For 14 crystals of space group Imma, the table gives formation energy and density. The values come from LDA calculations that I run in CP2K 2026.2. The mean atomic mass is not a calculated result. It follows from the formula alone.

| crystal | formation energy (eV/atom) | density (g/cm³) | mean atomic mass (u) |
|---|---|---|---|
| Si2C | 0.432 | 3.17 | 22.73 |
| TiMnO3 | −2.646 | 5.01 | 30.16 |
| ZnAlGaO4 | −2.502 | 5.53 | 32.30 |
| Ge2SiN4 | −0.763 | 5.99 | 32.77 |
| MgZnGeS4 | −0.723 | 3.63 | 41.51 |
| InGaZnO4 | −1.865 | 6.58 | 44.85 |
| Ge2SnN4 | −0.217 | 7.11 | 45.71 |
| GaInCdO4 | −1.749 | 6.90 | 51.56 |
| Ge2C | 0.593 | 5.95 | 52.42 |
| MgZnSe2 | −0.789 | 5.39 | 61.91 |
| Ge4Se3S | −0.239 | 5.71 | 69.94 |
| Sn2C | 0.692 | 6.99 | 83.14 |
| Pb4Se3S | −0.577 | 8.67 | 137.22 |
| Pb2C | 0.773 | 10.41 | 142.14 |

The density is highest for Pb2C, at 10.41 g/cm³, and lowest for Si2C, at 3.17 g/cm³. I see a tendency for the density to be higher in crystals whose mean atomic mass is higher. MgZnSe2 and Ge2SiN4 go against this: MgZnSe2 has the higher mean atomic mass (61.91 u against 32.77 u), yet its density is lower, 5.39 g/cm³ against 5.99 g/cm³. The atoms of MgZnSe2 are heavier, yet it is less dense than Ge2SiN4. The reason is that they take up more room, 19.078 Å³ per atom against 9.089 Å³, and density is the mean atomic mass divided by the volume per atom. Ge4Se3S and Ge2SnN4 break the trend too: Ge4Se3S has the higher mean atomic mass (69.94 u against 45.71 u), yet its density of 5.71 g/cm³ is lower than the 7.11 g/cm³ of Ge2SnN4. Even with its heavier atoms, Ge4Se3S has the lower density. Each atom takes up 20.350 Å³, compared with 10.673 Å³ in Ge2SnN4, and that settles it. With one element going down a group (Si2C 3.17 g/cm³, Ge2C 5.95 g/cm³, Sn2C 6.99 g/cm³, Pb2C 10.41 g/cm³), the density rises step by step. Whether all of these crystals can be made is not something these calculations show, and some exist only on paper.